Using PET-MAD-S 1.6+D3(BJ) as implemented in UPET, the volume per atom and Poisson's ratio of 18 crystals of space group Pm were calculated. The results are shown below. The mean atomic mass follows from the formula, so it is not a calculated result.

```json
[
  {"crystal": "Mg3CdSe2S2", "mean atomic mass (u)": 50.9, "volume per atom (Å³)": 24.679, "Poisson's ratio": 0.3543},
  {"crystal": "Sn4SeS7", "mean atomic mass (u)": 64.9, "volume per atom (Å³)": 23.301, "Poisson's ratio": 0.2627},
  {"crystal": "La2BrCl5", "mean atomic mass (u)": 66.9, "volume per atom (Å³)": 27.019, "Poisson's ratio": 0.2843},
  {"crystal": "Mg2Cd2TeSeS2", "mean atomic mass (u)": 68.0, "volume per atom (Å³)": 26.732, "Poisson's ratio": 0.3550},
  {"crystal": "Ba7SrZn4S12", "mean atomic mass (u)": 70.6, "volume per atom (Å³)": 25.911, "Poisson's ratio": 0.2473},
  {"crystal": "In4SeS3", "mean atomic mass (u)": 79.3, "volume per atom (Å³)": 24.539, "Poisson's ratio": 0.2419},
  {"crystal": "Sb8Se5S7", "mean atomic mass (u)": 79.7, "volume per atom (Å³)": 25.982, "Poisson's ratio": 0.2516},
  {"crystal": "Sb8Te3Se2S7", "mean atomic mass (u)": 87.0, "volume per atom (Å³)": 27.663, "Poisson's ratio": 0.3110},
  {"crystal": "In4Se3S", "mean atomic mass (u)": 91.0, "volume per atom (Å³)": 25.872, "Poisson's ratio": 0.2387},
  {"crystal": "Sb4Te2SeS3", "mean atomic mass (u)": 91.7, "volume per atom (Å³)": 27.889, "Poisson's ratio": 0.2508},
  {"crystal": "GaIn3TeSe3", "mean atomic mass (u)": 97.3, "volume per atom (Å³)": 29.389, "Poisson's ratio": 0.2659},
  {"crystal": "Sb4SeS3I4", "mean atomic mass (u)": 97.5, "volume per atom (Å³)": 30.486, "Poisson's ratio": 0.2728},
  {"crystal": "ZnHg3SeS3", "mean atomic mass (u)": 105.3, "volume per atom (Å³)": 24.790, "Poisson's ratio": 0.3746},
  {"crystal": "ScSb3Te4Se2", "mean atomic mass (u)": 107.9, "volume per atom (Å³)": 30.395, "Poisson's ratio": 0.2318},
  {"crystal": "Bi2Sb2TeSe3S2", "mean atomic mass (u)": 109.0, "volume per atom (Å³)": 28.028, "Poisson's ratio": 0.2724},
  {"crystal": "Sc2InBiTe6", "mean atomic mass (u)": 117.9, "volume per atom (Å³)": 31.104, "Poisson's ratio": 0.2662},
  {"crystal": "Bi4Sb4Te5Se6S", "mean atomic mass (u)": 123.3, "volume per atom (Å³)": 30.131, "Poisson's ratio": 0.2579},
  {"crystal": "BiSb3Te6", "mean atomic mass (u)": 134.0, "volume per atom (Å³)": 33.445, "Poisson's ratio": 0.2543}
]
```

In this table, the Poisson's ratio and the mean atomic mass show no clear relation to each other. Sb4Te2SeS3 and BiSb3Te6 have nearly the same Poisson's ratio, 0.2508 and 0.2543, but clearly different mean atomic masses, 91.7 u and 134.0 u.